For 10 crystals of space group R-3c that contain oxygen, the table gives the basal-plane lattice thermal conductivity at 300 K and lattice parameter c as calculated with PET-MAD-S 1.6 in UPET.

| crystal | basal-plane lattice thermal conductivity at 300 K (W/(m K)) | c (Å) |
|---|---|---|
| Al2O3 | 29.71 | 12.993 |
| LaAlO3 | 10.15 | 13.080 |
| AlBO3 | 41.26 | 13.768 |
| MgSiO3 | 9.05 | 14.612 |
| ZnCO3 | 4.60 | 14.935 |
| ScBO3 | 15.70 | 15.329 |
| InBO3 | 15.23 | 15.511 |
| La2O3 | 6.61 | 15.653 |
| CdCO3 | 4.36 | 16.335 |
| CaCO3 | 3.15 | 17.063 |

AlBO3 has the highest basal-plane lattice thermal conductivity at 300 K in the table (41.26 W/(m K)), and CaCO3 has the lowest basal-plane lattice thermal conductivity at 300 K (3.15 W/(m K)). The crystals with a larger lattice parameter c mostly have a lower basal-plane lattice thermal conductivity at 300 K. Compared with LaAlO3, ScBO3 has the larger lattice parameter c (15.329 Å against 13.080 Å), yet its basal-plane lattice thermal conductivity at 300 K is higher, at 15.70 W/(m K) against 10.15 W/(m K). Averaged over the 3 crystals that contain aluminium, the basal-plane lattice thermal conductivity at 300 K is 27.04 W/(m K). The remaining crystals average 8.39 W/(m K).